### Films with (11-20) faces that contain nitrogen: calculated density of states near the Fermi level and work function

This table contains 7 films with (11-20) faces that contain nitrogen. Their density of states near the Fermi level and work function were computed in SIESTA 5.4.2 with WC. Prior to these calculations, all structures were relaxed with PBE.

| crystal | crystal structure | film | DOS within 0.2 eV of the Fermi level (states/eV per atom) | work function (eV) |
|---|---|---|---|---|
| ZrHfN2(11-20) | P-6m2 | 7.9 Å | 0.54 | 3.25 |
| NbVN2(11-20) | P3m1 | 7.8 Å | 0.55 | 3.76 |
| Ti2CN(11-20) | R-3m | 9.1 Å | 0.47 | 3.37 |
| TaW2MoN4(11-20) | P3m1 | 7.2 Å | 0.59 | 4.08 |
| TaN(11-20) | WC type | 4.4 Å | 1.06 | 3.88 |
| TiNb3C2N2(11-20) | P-6m2 | 4.6 Å | 0.82 | 3.52 |
| WN(11-20) | WC type | 11.5 Å | 0.51 | 4.29 |

The highest density of states near the Fermi level in the table is found for TaN(11-20) (1.06 states/eV per atom), the lowest for Ti2CN(11-20) (0.47 states/eV per atom). The values show no evident connection between the density of states near the Fermi level and the work function.